# Calculated densities of states near the Fermi level of crystals that contain nickel

This table holds calculated densities of states near the Fermi level for 10 crystals that contain nickel. The calculations used LDA and were run in CP2K 2026.2. All structures had first been relaxed using PBE. The atomic mass column is taken from the formula. It was not calculated.

| crystal | structure | DOS within 0.2 eV of the Fermi level (states/eV per atom) | mean atomic mass (u) |
|---|---|---|---|
| ZrNi | Cmcm | 0.7 | 74.96 |
| MnAlNiSi | F-43m | 0.6 | 42.17 |
| In3NiAg | P3m1 | 0.3 | 102.20 |
| Sc2Ni2Sn | P4/mbm | 0.7 | 65.20 |
| Zr2TiNiSi4 | Pm | 0.5 | 50.17 |
| RbFeNiAs2 | I-4m2 | 0.5 | 69.97 |
| VCoNiSi6 | I4mm | 0.3 | 37.45 |
| Fe3Ni | Cu3Au type | 1.1 | 56.56 |
| Ni2B | I4/mcm | 0.6 | 42.73 |
| Ni3Sn4 | C2/m | 0.4 | 92.99 |

We find no clear trend of the mean atomic mass with the density of states near the Fermi level in this set.